For 8 crystals of space group I4/mmm that contain oxygen, the band gaps were calculated with TPSS, using VASP. The values are collected below. Structural relaxation was done first, with PBE, and the calculations here were run on the resulting structures. The mean atomic mass is read off the formula, so it does not depend on the calculations.

```json
[
  {"crystal": "Zr3Hf2O10", "mean atomic mass (u)": 52.7, "band gap (eV)": 3.5},
  {"crystal": "La2TeO2", "mean atomic mass (u)": 87.5, "band gap (eV)": 2.1},
  {"crystal": "Ta2O5", "mean atomic mass (u)": 63.1, "band gap (eV)": 1.7},
  {"crystal": "Nb2O5", "mean atomic mass (u)": 38.0, "band gap (eV)": 1.1},
  {"crystal": "Sr3Ru2O7", "mean atomic mass (u)": 48.1, "band gap (eV)": 0.0},
  {"crystal": "Ca3Cu2Cl2O4", "mean atomic mass (u)": 34.7, "band gap (eV)": 0.0},
  {"crystal": "ZrHf2NbPb4O12", "mean atomic mass (u)": 78.1, "band gap (eV)": 0.0},
  {"crystal": "CrHg2O4", "mean atomic mass (u)": 73.9, "band gap (eV)": 0.0}
]
```

Knowing the band gap of a crystal in this set says little about its mean atomic mass.